### Exercise: Grüneisen parameter, entropy at 298 K, shear modulus and mean nearest-neighbour distance for crystals that contain phosphorus

The Grüneisen parameter, entropy at 298 K, shear modulus and mean nearest-neighbour distance of 9 crystals that contain phosphorus were calculated with PET-OMAD-S. The program was UPET. The results are in the table.

```
crystal,structure,Grüneisen parameter at 300 K,entropy at 298 K (J/(K·mol of atoms)),shear modulus (GPa),mean nearest-neighbour distance (Å)
La4P3Se,Pm-3m,2.422,38.01,21,3.0016
Ba3SrLi4P4,C2/m,1.307,32.76,30,2.7893
Y2AsP,P4/mmm,1.294,31.36,50,2.8408
BaCd2P2,P-3m1,1.272,38.21,32,2.7555
K4Mg4SbP3,I4mm,1.260,33.87,18,2.9091
NbP2,C2/m,0.970,22.21,89,2.4517
AlGa2InP4,P-42m,0.541,27.49,38,2.3898
AlInP2,R3m,0.516,26.92,34,2.4085
Ga2AsP,I-42d,0.475,30.47,41,2.3812
```

Crystals with a higher shear modulus mostly have a lower entropy at 298 K. The trend fails for Y2AsP and AlInP2. Their shear modulus values are 50 GPa and 34 GPa. Their entropy at 298 K values are 31.36 J/(K·mol of atoms) and 26.92 J/(K·mol of atoms). The entropy at 298 K of Y2AsP is higher, although its shear modulus is higher.

Another exception is BaCd2P2 compared with K4Mg4SbP3. Its shear modulus is higher: 32 GPa, while K4Mg4SbP3 has 18 GPa. Still, its entropy at 298 K of 38.21 J/(K·mol of atoms) is higher than the 33.87 J/(K·mol of atoms) of K4Mg4SbP3. NbP2 has the highest shear modulus in the table, 89 GPa. The lowest shear modulus belongs to K4Mg4SbP3, with 18 GPa.